**Fermi velocity, formation energy and density of states near the Fermi level for a set of crystals of two elements**

We calculated the Fermi velocity, formation energy and density of states near the Fermi level of 7 crystals of two elements with PW91, using ABINIT, and collected the results in the table below.

| crystal | mean Fermi velocity (×10⁵ m/s) | formation energy (eV/atom) | DOS within 0.2 eV of the Fermi level (states/eV per atom) |
|---|---|---|---|
| WN (zinc blende) | 4.7 | 0.1390 | 0.949 |
| WN (WC type) | 6.9 | -0.1286 | 0.533 |
| TiN (rock salt) | 7.0 | -1.8008 | 0.425 |
| MoP (WC type) | 5.9 | -0.6697 | 0.413 |
| WP (WC type) | 6.5 | -0.4008 | 0.404 |
| SrAu2 (P6/mmm) | 8.2 | -0.7838 | 0.318 |
| HfN (rock salt) | 10.6 | -1.7553 | 0.315 |

Crystals with a higher density of states near the Fermi level tend to have a lower Fermi velocity, though not in every case. The trend does not hold for WN (WC type) and MoP. The density of states near the Fermi level is 0.533 states/eV per atom for WN (WC type) and 0.413 states/eV per atom for MoP, while the Fermi velocity is 6.9 ×10⁵ m/s for WN (WC type), which is higher than the 5.9 ×10⁵ m/s of MoP. The density of states near the Fermi level is highest for WN (zinc blende) (0.949 states/eV per atom) and lowest for HfN (0.315 states/eV per atom). A good pair to compare is SrAu2 and HfN. Their densities of states near the Fermi level are close, at 0.318 states/eV per atom and 0.315 states/eV per atom, while their Fermi velocities are well apart, at 8.2 ×10⁵ m/s and 10.6 ×10⁵ m/s. Among the 3 crystals that contain tungsten, the mean density of states near the Fermi level comes to 0.629 states/eV per atom. The other crystals reach a mean of 0.368 states/eV per atom.